Mean nearest-neighbour distance and Fermi velocity for a set of crystals of space group I4/mmm

The following values of mean nearest-neighbour distance and Fermi velocity were calculated for 7 crystals of space group I4/mmm with LDA, using VASP.

```
crystal  mean nearest-neighbour distance (Å)  mean Fermi velocity (×10⁵ m/s)
Ti2In                                  2.825                           2.642
CuRh2                                  2.597                           3.347
HfH2                                   2.016                           5.105
ThSi2                                  2.725                           5.882
NbRe2                                  2.715                           6.297
Cu3Pd                                  2.546                           8.018
LiAg3                                  2.779                          11.011
```

At 2.825 Å, the mean nearest-neighbour distance of Ti2In is the largest in the set. That of HfH2, 2.016 Å, is the smallest. Sorting by the Fermi velocity does not bring the mean nearest-neighbour distance into any recognizable order.